**Calculated substitution energy, distance to the site's neighbours and change in volume per atom of point defects in crystals that contain nitrogen**

For 12 point defects in crystals that contain nitrogen we list here the substitution energy, distance to the site's neighbours and change in volume per atom, which were obtained from calculations with PET-OMAD-S, carried out in UPET 0.3.1.

<table>
<tr><th>crystal</th><th>crystal structure</th><th>defect</th><th>substitution energy (eV)</th><th>mean distance to neighbours (Å)</th><th>change in volume (%)</th></tr>
<tr><td>ScAlN2</td><td>C2/m</td><td>Pb-doped, cell of 24 atoms</td><td>6.1</td><td>2.310</td><td>5.96</td></tr>
<tr><td>TaNbN</td><td>P3m1</td><td>Se-doped, cell of 27 atoms</td><td>4.6</td><td>2.451</td><td>4.35</td></tr>
<tr><td>ZrHfN2</td><td>R-3m</td><td>Pb-doped, cell of 28 atoms</td><td>6.6</td><td>2.462</td><td>3.18</td></tr>
<tr><td>TiN</td><td>I4/mmm</td><td>Se-doped, −0.75% biaxial strain in the (001) plane, cell of 32 atoms</td><td>5.7</td><td>2.328</td><td>2.42</td></tr>
<tr><td>Hf2Ti6CN7</td><td>I4/mmm</td><td>Sn-doped, cell of 32 atoms</td><td>6.2</td><td>2.204</td><td>2.20</td></tr>
<tr><td>GaIn3N4</td><td>P-43m</td><td>Cd-doped, cell of 32 atoms</td><td>2.8</td><td>2.237</td><td>2.16</td></tr>
<tr><td>MoN</td><td>P6_3/mmc</td><td>In-doped, cell of 32 atoms</td><td>3.0</td><td>2.319</td><td>1.83</td></tr>
<tr><td>ZrTi2N3</td><td>I4/mmm</td><td>Na-doped, cell of 30 atoms</td><td>2.9</td><td>2.271</td><td>0.89</td></tr>
<tr><td>Ga3AsPN</td><td>P3m1</td><td>Se-doped, cell of 24 atoms</td><td>-0.7</td><td>2.463</td><td>0.72</td></tr>
<tr><td>B3AsN2</td><td>P3m1</td><td>Se-doped, cell of 24 atoms</td><td>0.5</td><td>1.970</td><td>0.59</td></tr>
<tr><td>Hf2TiCN2</td><td>I4mm</td><td>W-doped, cell of 30 atoms</td><td>3.3</td><td>2.242</td><td>0.14</td></tr>
<tr><td>ScN</td><td>rock salt</td><td>Al-doped, cell of 32 atoms</td><td>2.3</td><td>2.173</td><td>-1.47</td></tr>
</table>

The change in volume per atom broadly follows the substitution energy, so that crystals whose substitution energy is higher tend to have a change in volume per atom that is larger too. Compare Sn-doped Hf2Ti6CN7 and Se-doped TaNbN. Although the substitution energy of Sn-doped Hf2Ti6CN7 is higher (6.2 eV against 4.6 eV), its change in volume per atom (2.20 %) is smaller than the 4.35 % of Se-doped TaNbN. A mean substitution energy of 5.4 eV is found for the 3 crystals that contain hafnium, and of 3.0 eV for the rest. The energies of the defects, all of them neutral, are stated for atoms exchanged with the pure elements.